Listed below are 6 crystals of space group P31m together with their density, volume per atom and formation energy. These values were obtained from calculations with PBE performed in VASP 6.6.1. Values of the mean atomic mass were taken from the chemical formula and did not come from the calculations.

```json
[
  {"crystal": "AlB5P5N", "mean atomic mass (u)": 21, "density (g/cm³)": 2.92, "volume per atom (Å³)": 11.843, "formation energy (eV/atom)": -0.30},
  {"crystal": "Na2TeO", "mean atomic mass (u)": 47, "density (g/cm³)": 3.26, "volume per atom (Å³)": 24.107, "formation energy (eV/atom)": -0.92},
  {"crystal": "Al2GaIn3As3P3", "mean atomic mass (u)": 65, "density (g/cm³)": 4.36, "volume per atom (Å³)": 24.942, "formation energy (eV/atom)": -0.31},
  {"crystal": "Al3Ga2InSb6", "mean atomic mass (u)": 89, "density (g/cm³)": 4.75, "volume per atom (Å³)": 31.079, "formation energy (eV/atom)": -0.15},
  {"crystal": "Zn5BeO6", "mean atomic mass (u)": 36, "density (g/cm³)": 5.29, "volume per atom (Å³)": 11.306, "formation energy (eV/atom)": -1.63},
  {"crystal": "Zr3HfNb2C3N3", "mean atomic mass (u)": 60, "density (g/cm³)": 8.29, "volume per atom (Å³)": 11.945, "formation energy (eV/atom)": -1.12}
]
```

- On the whole, the mean atomic mass increased with the volume per atom, so that crystals with a larger volume per atom mostly had a higher mean atomic mass.
- A comparison of AlB5P5N and Zn5BeO6 gave a contrary result: AlB5P5N had a larger volume per atom (11.843 Å³, against 11.306 Å³ for Zn5BeO6), but its mean atomic mass was lower (21 u, against 36 u).
- The crystals AlB5P5N and Zr3HfNb2C3N3 had nearly the same volume per atom (11.843 Å³ and 11.945 Å³) but clearly different values of mean atomic mass (21 u and 60 u).
- Among these crystals, Zn5BeO6 had the smallest volume per atom (11.306 Å³) and Al3Ga2InSb6 the largest (31.079 Å³).

PBE usually gives volumes slightly larger than measured ones, and therefore densities that are slightly too low.